## Table of effective electron mass, density, band gap and volume per atom for crystals of space group Fm-3m

The table holds effective electron mass, density, band gap and volume per atom for 15 crystals of space group Fm-3m. The values come from r2SCAN calculations run in GPAW.

| crystal | electron mass (mₑ) | density (g/cm³) | band gap (eV) | volume per atom (Å³) |
|---|---|---|---|---|
| K2SeBr6 | 0.4 | 3.7 | 1.85 | 31.96 |
| Na2TeBr6 | 0.4 | 3.6 | 2.01 | 33.39 |
| ScTaPb2O6 | 0.3 | 9.1 | 3.04 | 13.44 |
| Rb2NaYF6 | 0.5 | 3.8 | 7.59 | 17.23 |
| K2InAgF6 | 0.5 | 4.0 | 2.06 | 17.15 |
| Ba2ZrTiO6 | 0.7 | 6.1 | 2.79 | 13.79 |
| Sr2ZrSnO6 | 0.4 | 5.8 | 5.00 | 13.74 |
| K3P | 0.2 | 2.0 | 1.48 | 30.61 |
| Sr2ZnWO6 | 1.7 | 6.9 | 3.25 | 12.54 |
| Cs2SnI6 | 0.3 | 4.6 | 0.45 | 46.16 |
| Rb2NaRhF6 | 2.1 | 4.4 | 2.49 | 15.38 |
| MgWPb2O6 | 1.0 | 9.4 | 2.80 | 12.66 |
| RbKCd2F6 | 0.5 | 4.5 | 3.81 | 17.06 |
| K3PCl6 | 0.7 | 2.0 | 3.24 | 29.83 |
| Rb2AgBiCl6 | 0.4 | 3.8 | 2.12 | 30.87 |

The tendency is clear but not strict: a larger volume per atom usually means a smaller band gap. An exception: Rb2NaYF6, with volume per atom 17.23 Å³, has a band gap of 7.59 eV, while MgWPb2O6, with volume per atom 12.66 Å³, has 2.80 eV. So Rb2NaYF6 has the larger volume per atom, but its band gap is larger. Compare Rb2NaYF6 and RbKCd2F6: volume per atom 17.23 Å³ and 17.06 Å³, band gap 7.59 eV and 3.81 eV. Similar in one, clearly apart in the other.